Calculated volume per atom and elastic constant C11 of crystals of three elements

This report covers 7 crystals of three elements. Their volume per atom and elastic constant C11 were obtained from PBEsol calculations carried out in VASP 6.6.1 and are given in the following table.

| crystal | volume per atom (Å³) | C11 (GPa) |
|---|---|---|
| CaPdTe (I4_1md) | 24.415 | 89.55 |
| Zn4TeS3 (P3m1) | 21.293 | 110.96 |
| BaCuAs (P-6m2) | 24.119 | 122.46 |
| YCdPt (I4mm) | 20.413 | 131.12 |
| GaInPt (half-Heusler) | 19.572 | 144.08 |
| PdPtSn2 (P-3m1) | 19.899 | 164.36 |
| ScPO4 (I4_1/amd) | 10.456 | 291.48 |

The table shows a tendency for the elastic constant C11 to decrease as the volume per atom increases, though not without exceptions. One departure from the trend concerns BaCuAs and Zn4TeS3. With a volume per atom of 24.119 Å³, BaCuAs lies above Zn4TeS3 at 21.293 Å³, but its elastic constant C11, 122.46 GPa, is higher than that of Zn4TeS3, 110.96 GPa. The volume per atom ranges from 10.456 Å³ for ScPO4 to 24.415 Å³ for CaPdTe.